**Data set on films with (0001) faces: electron affinity, minimum direct gap and ionisation energy**

Listed below are 9 films with (0001) faces and their electron affinity, minimum direct gap and ionisation energy, each computed in VASP 6.6.1 with SCAN. These calculations start from structures relaxed with a different method, PBEsol.

<table>
<tr><th>crystal</th><th>crystal structure</th><th>film</th><th>electron affinity (eV)</th><th>minimum direct gap (eV)</th><th>ionisation energy (eV)</th></tr>
<tr><td>Li3Bi(0001)</td><td>P6_3/mmc</td><td>4.2 Å</td><td>1.909</td><td>1.09</td><td>3.00</td></tr>
<tr><td>ScAl3O6(0001)</td><td>–</td><td>9 Å, Sc at the surface</td><td>0.784</td><td>2.38</td><td>3.03</td></tr>
<tr><td>CaMg2Bi2(0001)</td><td>P-3m1</td><td>22.8 Å</td><td>3.014</td><td>0.81</td><td>3.82</td></tr>
<tr><td>Al3InO6(0001)</td><td>–</td><td>9 Å, In at the surface</td><td>2.276</td><td>2.39</td><td>4.67</td></tr>
<tr><td>Ge3N4(0001)</td><td>P6_3/m</td><td>7.7 Å</td><td>5.121</td><td>1.09</td><td>6.21</td></tr>
<tr><td>Si3N4(0001)</td><td>P6_3/m</td><td>5.8 Å</td><td>3.799</td><td>2.65</td><td>6.45</td></tr>
<tr><td>SnO2(0001)</td><td>P3_221</td><td>8.3 Å</td><td>5.566</td><td>2.23</td><td>7.73</td></tr>
<tr><td>AlCoO3(0001)</td><td>R-3</td><td>8.6 Å</td><td>5.536</td><td>2.52</td><td>8.02</td></tr>
<tr><td>SiO2(0001)</td><td>P3_121</td><td>16.4 Å</td><td>4.397</td><td>4.40</td><td>8.74</td></tr>
</table>

The smallest minimum direct gap was calculated for CaMg2Bi2(0001), 0.81 eV, whereas SiO2(0001) reaches the largest minimum direct gap in the set, 4.40 eV. The minimum direct gaps roughly follow the ionisation energies, with the larger minimum direct gaps found mostly among the crystals of higher ionisation energy.

This does not hold for Ge3N4(0001) compared with ScAl3O6(0001). With a higher ionisation energy, 6.21 eV versus 3.03 eV, Ge3N4(0001) nonetheless has a smaller minimum direct gap, 1.09 eV versus 2.38 eV. The 5 crystals that contain oxygen have a mean minimum direct gap of 2.78 eV, against 1.41 eV for the rest.